For 8 crystals that contain oxygen, we compute the electronic permittivity and minimum direct gap with LDA, using Quantum ESPRESSO, and collect the results in the table below.

```
crystal,structure,electronic relative permittivity,minimum direct gap (eV)
SnO2,P3_221,4.356,1.5
HfSnO4,Cmmm,4.459,2.4
BaSrHfTiO6,Pmm2,5.109,2.6
Ta2O5,Cmmm,5.424,2.7
La2O3,P-3m1,4.878,3.8
HfO2,P4_2/mnm,4.646,4.0
Li2HfO3,C2/m,3.747,4.7
HfO2,P4_2/nmc,5.069,4.7
```

In this table, the minimum direct gap and the electronic permittivity show no clear relation. Ta2O5 has the highest electronic permittivity in the table (5.424), and Li2HfO3 has the lowest electronic permittivity (3.747).